## Density and volume per atom across crystals of space group I4mm

I ran PBEsol calculations in Quantum ESPRESSO for 9 crystals of space group I4mm, and the table collects the resulting density and volume per atom.

```
crystal,density (g/cm³),volume per atom (Å³)
TaVS5,3.0,30.88
Li4Zr3Ti,3.6,20.27
Ba4ICl3F4,4.9,24.31
Cs2AgBiIBr5,5.1,36.26
ScAlInN3,5.8,10.86
Sr3HfTiO7,6.1,13.69
ZrCr2CN2,6.6,9.85
ScBiSO2,6.8,15.46
CoNiCu,9.4,10.68
```

Crystals with a larger volume per atom tend to have a lower density, though this is a tendency rather than a strict rule. Cs2AgBiIBr5 and Li4Zr3Ti are a case where the trend breaks. Although Cs2AgBiIBr5 has the larger volume per atom, at 36.26 Å³ versus 20.27 Å³, its density is higher, at 5.1 g/cm³ versus 3.6 g/cm³. Although the atoms of Cs2AgBiIBr5 take up more room than those of Li4Zr3Ti, Cs2AgBiIBr5 is denser. This comes down to mass. The mean atomic mass is 110.9 u for Cs2AgBiIBr5 and 43.7 u for Li4Zr3Ti, and since density is mean atomic mass divided by volume per atom, the higher mass wins out. A similar case is ScBiSO2 against ScAlInN3. The volume per atom of ScBiSO2 is larger (15.46 Å³ versus 10.86 Å³), but its density of 6.8 g/cm³ is higher than the 5.8 g/cm³ of ScAlInN3. ScBiSO2 has the larger volume per atom, yet it is the denser of the two. The reason is that its atoms are heavier on average: 63.6 u against 38.1 u for ScAlInN3. Density is mean atomic mass over volume per atom, so the heavier atoms more than make up for the extra room.